Computed density and transverse speed of sound across crystals that contain sulfur

For 10 crystals that contain sulfur we calculated the density and transverse speed of sound with PET-OMAD-S in UPET, and the results are in the table below.

| crystal | density (g/cm³) | transverse speed of sound (km/s) |
|---|---|---|
| KLuS2 (R-3m) | 4.80 | 2.00 |
| Cd2Hg2Te2SeS (Pmm2) | 6.77 | 1.36 |
| Mg4CdS5 (I-4m2) | 2.68 | 2.53 |
| Al2Ga2Se5S (Cm) | 4.78 | 2.22 |
| Cd2SeS (Cm) | 5.28 | 1.71 |
| Li6ZnS4 (P6_3mc) | 2.25 | 2.39 |
| Mg4ZnHgSe2S4 (Cm) | 3.83 | 2.08 |
| Mg3Cd5Hg2Se8S2 (Pm) | 5.34 | 1.60 |
| Zn3Hg2SeS4 (Imm2) | 6.05 | 1.98 |
| Sn4TeSe2S (C2/m) | 6.16 | 1.94 |

The highest density in the table belongs to Cd2Hg2Te2SeS (6.77 g/cm³), the lowest density to Li6ZnS4 (2.25 g/cm³). On the whole, the density and the transverse speed of sound move in opposite directions: a higher density tends to come with a lower transverse speed of sound. Zn3Hg2SeS4 and Cd2SeS do not follow this. The density of Zn3Hg2SeS4 is higher (6.05 g/cm³ versus 5.28 g/cm³), but its transverse speed of sound of 1.98 km/s is higher than the 1.71 km/s of Cd2SeS. The mean density is 5.46 g/cm³ for the 7 crystals that contain selenium and 3.24 g/cm³ for all other crystals in the table.